For 8 crystals of space group C2/m that contain silver, the density and mean nearest-neighbour distance given below were calculated with PET-MAD-S 1.6 in UPET. The mean atomic mass is independent of the calculations, being determined by the formula.

```
crystal    mean atomic mass (u)  density (g/cm³)  mean nearest-neighbour distance (Å)
Ag                       107.87             10.3                               2.9112
AlAg                      67.43              6.8                               2.7606
NaAg4Cl5                  63.17              4.8                               2.7799
NaCo2AgO4                 39.09              6.6                               2.0389
NaAg4Br5                  85.40              5.8                               2.9011
NaAg4I5                  108.90              6.1                               3.0726
K4AgAuAs2                 76.38              4.3                               2.9631
LiAg3Cl4                  59.04              4.8                               2.6743
```

Ordered by mean atomic mass, the crystals fall roughly into the same order of mean nearest-neighbour distance. One departure from this trend concerns Ag and K4AgAuAs2. Although the mean atomic mass of Ag is higher (107.87 u versus 76.38 u), its mean nearest-neighbour distance is smaller (2.9112 Å versus 2.9631 Å).

In the series NaAg4Cl5 2.7799 Å, NaAg4Br5 2.9011 Å, NaAg4I5 3.0726 Å, where a single element descends one group of the periodic table, the mean nearest-neighbour distance grows at each step. At the top of the mean nearest-neighbour distance scale stands NaAg4I5 with 3.0726 Å, at the bottom NaCo2AgO4 with 2.0389 Å.